Calculations with PBE, performed in SIESTA 5.4.2, provide the density and volume per atom of the 15 crystals of space group Cm shown below. Unlike the other columns, the mean atomic mass is derived from the formula rather than from the calculations.

\begin{tabular}{lrrr}
\hline
crystal & mean atomic mass (u) & density (g/cm³) & volume per atom (Å³) \\
\hline
TiCrCN & 31 & 5.58 & 9.366 \\
Al2Ga2SiO8 & 27 & 4.29 & 10.402 \\
GaIn2BN4 & 46 & 6.09 & 12.490 \\
NaLiVO2 & 23 & 2.97 & 12.615 \\
Si7C5 & 21 & 2.76 & 12.884 \\
MgZn3CdO5 & 41 & 5.20 & 13.172 \\
YScN2 & 40 & 5.09 & 13.213 \\
NbVO5 & 32 & 3.95 & 13.449 \\
CoNiPt6Si8 & 95 & 10.71 & 14.656 \\
InAuPd3 & 126 & 12.18 & 17.202 \\
Si11GeSn2C2 & 40 & 3.41 & 19.589 \\
Si4Sn5C3 & 62 & 5.00 & 20.554 \\
La2Al6AuPt & 83 & 6.60 & 20.936 \\
Si2GeSn & 62 & 4.08 & 25.182 \\
Si6GeSn5 & 70 & 4.25 & 27.164 \\
\hline
\end{tabular}

- As a rule, though with some exceptions, the mean atomic mass is higher for crystals whose volume per atom is larger.
- Against this tendency, the mean atomic mass of NbVO5 is lower than that of GaIn2BN4, 32 u as opposed to 46 u, even though NbVO5 has the larger volume per atom of the two (13.449 Å³ as opposed to 12.490 Å³).
- A mean volume per atom of 23.978 Å³ is found for the 3 crystals that contain germanium, against 14.245 Å³ for all others in the table.
- Among these crystals, Si6GeSn5 shows the largest volume per atom (27.164 Å³), while TiCrCN shows the smallest (9.366 Å³).